The table lists the density of states near the Fermi level, density and lattice parameter c of 8 crystals of space group Cmcm that contain palladium, calculated with PBE in VASP 6.6.1.

| crystal | DOS within 0.2 eV of the Fermi level (states/eV per atom) | density (g/cm³) | c (Å) |
|---|---|---|---|
| Ti2Pd3 | 0.84 | 8.770 | 4.63 |
| SrPd | 0.29 | 5.788 | 4.56 |
| Co4Pd | 0.88 | 9.592 | 4.11 |
| Au2Pd | 0.32 | 16.302 | 4.10 |
| NaPdSi2 | 0.46 | 4.170 | 3.82 |
| LiPdSi2 | 0.41 | 4.344 | 3.77 |
| HgPdSi2 | 0.46 | 8.410 | 3.70 |
| AuPdSi2 | 0.41 | 9.096 | 3.59 |

From these values, no systematic dependence of the lattice parameter c on the density of states near the Fermi level can be identified. The highest density of states near the Fermi level in the table is found for Co4Pd (0.88 states/eV per atom), the lowest for SrPd (0.29 states/eV per atom).